Table of band gap, effective electron mass and effective hole mass for crystals that contain selenium

This table holds band gap, effective electron mass and effective hole mass for 12 crystals that contain selenium. The values come from PBE calculations in CP2K. The mean atomic mass is not a calculated result but follows from the formula.

```
crystal     structure  band gap (eV)  mean atomic mass (u)  electron mass (mₑ)  hole mass (mₑ)
K3PSe2S2         Fmm2            2.0                 46.29               0.920           1.283
HfTiSe4      I4_1/amd            0.7                 90.37               0.698           0.864
CaY2Se4        spinel            2.2                 76.25               0.494           0.682
Ca4Se3S         Pm-3m            2.3                 53.66               0.386           0.415
CdPbTeSe         P3m1            0.7                131.55               0.343           0.380
Li2Al2Se3S         Pm            1.0                 42.10               0.196           0.769
Mg6TeSe4S        P3m1            1.3                 51.78               0.193           0.480
Cd3PbSe2S2         Pm            0.7                 95.81               0.181           0.883
Pb6SeS5          C2/m            0.4                123.54               0.152           0.129
Zn6TeSe5         P3m1            0.4                 76.23               0.081           0.259
Zn3Te2Se         P3m1            0.6                 88.39               0.077           0.176
Cd6TeSe3S2         C2            0.5                 91.92               0.063           0.171
```

The band gap tends to be larger where the effective electron mass is larger. HfTiSe4 runs against this: its effective electron mass is larger than that of Mg6TeSe4S (0.698 mₑ against 0.193 mₑ), but its band gap is smaller (0.7 eV against 1.3 eV). The effective electron mass is largest for K3PSe2S2 (0.920 mₑ) and smallest for Cd6TeSe3S2 (0.063 mₑ).